# Crystals of space group P4/mmm that contain copper: density of states near the Fermi level and c-axis Drude plasma energy

The density of states near the Fermi level and c-axis Drude plasma energy shown here for 9 crystals of space group P4/mmm that contain copper are calculated values. VASP was used, with r2SCAN as the method. Mean atomic masses are taken from the formulas and are not results of the calculations.

\begin{tabular}{lrrr}
\hline
crystal & DOS within 0.2 eV of the Fermi level (states/eV per atom) & mean atomic mass (u) & c-axis Drude plasma energy (eV) \\
\hline
La2CuAu & 0.82 & 134.58 & 4.75 \\
CuAu & 0.29 & 130.26 & 8.47 \\
In2CuIr & 0.51 & 121.35 & 4.67 \\
La2CuAg & 0.89 & 112.31 & 4.24 \\
CuMo & 0.67 & 79.75 & 4.68 \\
Al2CuIr & 0.25 & 77.43 & 6.59 \\
Zn2CdCu & 0.18 & 76.68 & 7.78 \\
Zn2CuAg & 0.23 & 75.54 & 8.68 \\
AlCu & 0.27 & 45.26 & 8.72 \\
\hline
\end{tabular}

A tendency can be seen for the c-axis Drude plasma energy to be lower in crystals whose density of states near the Fermi level is higher. AlCu and Zn2CdCu go against this. Although the density of states near the Fermi level of AlCu (0.27 states/eV per atom) is higher than that of Zn2CdCu (0.18 states/eV per atom), a higher c-axis Drude plasma energy is obtained for AlCu: 8.72 eV against 7.78 eV. The highest c-axis Drude plasma energy in the table is found for AlCu (8.72 eV), the lowest for La2CuAg (4.24 eV).